## Table of band gaps for crystals that contain rubidium

For 15 crystals that contain rubidium, we calculated the band gaps with r2SCAN in GPAW, and the results are gathered in the table below. The crystal structures used here had been relaxed beforehand with PBE. We should keep in mind that the mean atomic mass comes from the formula alone, not from the calculations. A word of caution: such calculations say nothing about whether all of these crystals can be made, and some of them exist only on paper.

| crystal | mean atomic mass (u) | band gap (eV) |
|---|---|---|
| CsRbHfF6 (P3m1) | 56.8 | 8.0 |
| Cs4RbF5 (C2/m) | 71.2 | 6.0 |
| CsRbLi4I6 (C2/m) | 84.0 | 4.3 |
| Rb5H4Cl (I4/mmm) | 46.7 | 3.2 |
| Rb2NiF6 (Fm-3m) | 38.2 | 2.5 |
| Rb2PtCl6 (Fm-3m) | 64.3 | 2.2 |
| Rb4PdPtF12 (R-3m) | 48.4 | 2.1 |
| RbAuSe (Cmcm) | 120.5 | 2.1 |
| Rb2InAgCl6 (Fm-3m) | 60.6 | 1.5 |
| Rb2PtC2 (P-3m1) | 78.0 | 1.2 |
| RbSnBr3 (cubic perovskite) | 88.8 | 0.7 |
| Rb2Au2I3Cl3 (Fmm2) | 105.2 | 0.6 |
| RbScCuN2 (P-4m2) | 44.4 | 0.0 |
| CsRbVF6 (F-43m) | 42.6 | 0.0 |
| RbScNiN2 (P-4m2) | 43.4 | 0.0 |

In this table, the band gap and the mean atomic mass show no clear relation to each other. For the 4 crystals that contain caesium, the mean band gap comes to 4.6 eV. The remaining crystals average 1.5 eV.